Calculations with HSE06 in VASP 6.6.1 gave the electron affinity and ionisation energy shown here. The table contains 7 sheets that contain bismuth. The crystal structures had been relaxed with PBE before these calculations.

| crystal | electron affinity (eV) | ionisation energy (eV) |
|---|---|---|
| BiSbSe3 | 4.897 | 6.03 |
| BiSbS3 | 5.051 | 6.33 |
| Bi4TeS5 | 5.142 | 6.74 |
| BiSbTe3 | 4.443 | 5.57 |
| GeSnBi4Te8 | 4.282 | 5.29 |
| Bi2Sb2Te3S3 | 4.674 | 5.72 |
| Bi4Sb2Te3Se6 | 4.750 | 6.07 |

Bi4TeS5 has the largest electron affinity, with 5.142 eV. GeSnBi4Te8 has the smallest, with 4.282 eV. The ionisation energy mostly rises with the electron affinity. Crystals with a larger electron affinity usually show a higher ionisation energy. BiSbSe3 and Bi4Sb2Te3Se6 form an exception. The electron affinity of BiSbSe3 is 4.897 eV, against 4.750 eV for Bi4Sb2Te3Se6. The ionisation energy of BiSbSe3 is 6.03 eV, which is lower than the 6.07 eV of Bi4Sb2Te3Se6. For the 3 crystals that contain sulfur, the electron affinity averages 4.956 eV. For all others it averages 4.593 eV.